## Calculated density and band gap of crystals that contain selenium

The entries in the table are the density and band gap of 9 crystals that contain selenium, computed with PBE+rVV10L in VASP.

```
crystal    structure  density (g/cm³)  band gap (eV)
LiInSe2       Pna2_1             4.37          1.602
WSeS           P-3m1             8.34          0.898
FeSeS         Pmn2_1             6.18          0.516
PbSe       rock salt             8.07          0.325
Ge4SnSeS4        R3m             4.75          0.284
TiSnSe4         Imma             5.35          0.000
SbSe       NiAs type             6.54          0.000
Sn2SeS          Pmm2             5.54          0.000
RuSe2       P6_3/mmc             7.03          0.000
```

Between the density and the band gap there is no clear relation in this table. The highest density in the table belongs to WSeS (8.34 g/cm³), the lowest to LiInSe2 (4.37 g/cm³).